We consider 7 crystals of space group F-43m that contain antimony. For each of them, density, longitudinal speed of sound, mean nearest-neighbour distance and Poisson's ratio were calculated with SevenNet-0, using SevenNet.

```
crystal    density (g/cm³)  longitudinal speed of sound (km/s)  mean nearest-neighbour distance (Å)  Poisson's ratio
LiYbRhSb             9.271                                 3.7                                2.866           0.3443
LiYRhSb              7.173                                 4.4                                2.888           0.4067
LiScRhSb             6.830                                 4.5                                2.795           0.4199
NaLuRhSb             8.944                                 3.5                                2.942           0.4212
KNaNbSbO6            4.778                                 7.9                                2.172           0.2427
LiLuRhSb             9.465                                 3.9                                2.851           0.4137
GaInSb2              5.340                                 3.2                                2.762           0.3415
```

Compare any two crystals in the table. In most cases, the one with the higher Poisson's ratio also has the larger mean nearest-neighbour distance. LiScRhSb and LiYbRhSb run against this tendency. Although LiScRhSb has the higher Poisson's ratio (0.4199, compared with 0.3443 for LiYbRhSb), its mean nearest-neighbour distance of 2.795 Å is smaller than the 2.866 Å of LiYbRhSb. Look at the column for the Poisson's ratio. Its largest entry, 0.4212, is that of NaLuRhSb. Its smallest entry, 0.2427, is that of KNaNbSbO6.